Calculated work function and maximum atomic spin moment: films with (11-20) faces

Here 10 films with (11-20) faces are listed with work function and maximum atomic spin moment. These values were calculated in SIESTA 5.4.2 with PBEsol. The crystal structures had been relaxed beforehand with PBE.

| crystal | crystal structure | film | work function (eV) | max. spin moment of an atom (μB) |
|---|---|---|---|---|
| CrAgSe2(11-20) | R3m | 7.5 Å | 4.966 | 3.33 |
| CrTe(11-20) | NiAs type | 6.2 Å | 4.299 | 4.26 |
| CrSb(11-20) | NiAs type | 6.0 Å | 4.386 | 3.58 |
| FePd(11-20) | R-3m | 9.5 Å | 4.237 | 3.19 |
| TiMnSbAs(11-20) | P3m1 | 7.5 Å | 4.424 | 3.74 |
| BaMnO3(11-20) | P6_3/mmc | 11.5 Å | 4.115 | 2.62 |
| MnNiTeSe(11-20) | P3m1 | 5.8 Å | 4.975 | 3.72 |
| FeSb(11-20) | NiAs type | 6.0 Å | 4.353 | 2.54 |
| NiPd(11-20) | R-3m | 8.1 Å | 4.499 | 0.94 |
| CoCu(11-20) | WC type | 3.7 Å | 4.264 | 1.97 |

The maximum atomic spin moment is largest for CrTe(11-20) (4.26 μB). It is smallest for NiPd(11-20) (0.94 μB). In this table the maximum atomic spin moment and the work function show no clear relation. Crystals that contain chromium number 3. Their maximum atomic spin moment averages 3.72 μB. The rest average 2.67 μB.